Comparison of point defects in crystals that contain zinc by maximum atomic spin moment and maximum gap near the Fermi level

Below are 16 point defects in crystals that contain zinc with their maximum atomic spin moment and maximum gap near the Fermi level, each calculated in VASP 6.6.1 using HSE06. All structures were relaxed with r2SCAN before these calculations.

```
crystal     crystal structure                                      defect  max. spin moment of an atom (μB)  max. gap near the Fermi level (eV)
Cu2ZnSnS4                 I-4                  Cr-doped, cell of 32 atoms                               3.7                                 0.3
ZnHgTeSe                  R3m                  Cu-doped, cell of 28 atoms                               0.1                                 0.4
Cu2ZnSnSe4              I-42m                   W-doped, cell of 32 atoms                               1.5                                 0.4
ZnAg2SiO4                  Pc                  As-doped, cell of 32 atoms                               0.2                                 0.8
MgZn5O6                  C222  Zn vacancy (site 2 of 3), cell of 23 atoms                               0.4                                 1.4
TiZnO3                    R3c                  Bi-doped, cell of 40 atoms                               0.2                                 1.7
ScZnInO4                  R3m                In vacancy, cell of 27 atoms                               0.6                                 1.8
ZnSe                 wurtzite                   C-doped, cell of 36 atoms                               0.5                                 1.9
ZnTe                 wurtzite                  Sc-doped, cell of 36 atoms                               0.6                                 2.0
MgZnO2                     Pm  Mg vacancy (site 3 of 3), cell of 23 atoms                               0.5                                 2.0
ZnSiO3                    R-3                  Au-doped, cell of 40 atoms                               0.6                                 2.1
Zn3MoN4                Pmn2_1                   O-doped, cell of 32 atoms                               0.7                                 2.2
MgZnSe2                 I-42d                  Ag-doped, cell of 32 atoms                               0.1                                 2.2
ZnS                    P6_3mc                  Zr-doped, cell of 32 atoms                               1.2                                 2.6
InGaZnO4                  R3m                  Mg-doped, cell of 28 atoms                               0.1                                 3.0
ZnCr2O4              I4_1/amd            O interstitial, cell of 29 atoms                               2.9                                 4.1
```

The table shows no consistent connection between maximum atomic spin moment and maximum gap near the Fermi level.